The table holds calculated maximum zone-centre phonon frequency without LO shift and volume per atom for 15 crystals of space group R-3c. The method was PBEsol, and the program was VASP.

```json
[
  {"crystal": "PtPb4O6", "max. phonon at Γ, no LO shift (cm⁻¹)": 530.05, "volume per atom (Å³)": 16.241},
  {"crystal": "CdSeO3", "max. phonon at Γ, no LO shift (cm⁻¹)": 585.53, "volume per atom (Å³)": 14.334},
  {"crystal": "LuInO3", "max. phonon at Γ, no LO shift (cm⁻¹)": 598.87, "volume per atom (Å³)": 13.771},
  {"crystal": "LaYO3", "max. phonon at Γ, no LO shift (cm⁻¹)": 629.67, "volume per atom (Å³)": 15.113},
  {"crystal": "ScF3", "max. phonon at Γ, no LO shift (cm⁻¹)": 637.26, "volume per atom (Å³)": 16.245},
  {"crystal": "ScInO3", "max. phonon at Γ, no LO shift (cm⁻¹)": 642.26, "volume per atom (Å³)": 12.258},
  {"crystal": "LaScO3", "max. phonon at Γ, no LO shift (cm⁻¹)": 690.32, "volume per atom (Å³)": 13.075},
  {"crystal": "YScO3", "max. phonon at Γ, no LO shift (cm⁻¹)": 695.49, "volume per atom (Å³)": 12.300},
  {"crystal": "AlGaO3", "max. phonon at Γ, no LO shift (cm⁻¹)": 710.84, "volume per atom (Å³)": 9.228},
  {"crystal": "ScAlO3", "max. phonon at Γ, no LO shift (cm⁻¹)": 752.72, "volume per atom (Å³)": 9.420},
  {"crystal": "LaAlO3", "max. phonon at Γ, no LO shift (cm⁻¹)": 754.95, "volume per atom (Å³)": 10.790},
  {"crystal": "YAlO3", "max. phonon at Γ, no LO shift (cm⁻¹)": 763.38, "volume per atom (Å³)": 10.048},
  {"crystal": "SrZrO3", "max. phonon at Γ, no LO shift (cm⁻¹)": 792.79, "volume per atom (Å³)": 13.782},
  {"crystal": "LiTaO3", "max. phonon at Γ, no LO shift (cm⁻¹)": 907.59, "volume per atom (Å³)": 10.633},
  {"crystal": "LiPO3", "max. phonon at Γ, no LO shift (cm⁻¹)": 1212.03, "volume per atom (Å³)": 10.604}
]
```

The maximum zone-centre phonon frequency without LO shift ranges from 530.05 cm⁻¹ for PtPb4O6 to 1212.03 cm⁻¹ for LiPO3. There is a trend. A larger volume per atom tends to go with a lower maximum zone-centre phonon frequency without LO shift.

Compare SrZrO3 and ScInO3. The volume per atom is larger for SrZrO3, 13.782 Å³ against 12.258 Å³. Still, the maximum zone-centre phonon frequency without LO shift of SrZrO3 is higher, 792.79 cm⁻¹ against 642.26 cm⁻¹. Consider ScAlO3 752.72 cm⁻¹, YAlO3 763.38 cm⁻¹, LaAlO3 754.95 cm⁻¹. Only one element is replaced, each time by the next one down the group. The maximum zone-centre phonon frequency without LO shift neither rises nor falls all the way. A similar volume per atom does not mean a similar maximum zone-centre phonon frequency without LO shift. LiTaO3 and LiPO3 show this. Their volume per atom values are 10.633 Å³ and 10.604 Å³. Their maximum zone-centre phonon frequency without LO shift values are 907.59 cm⁻¹ and 1212.03 cm⁻¹.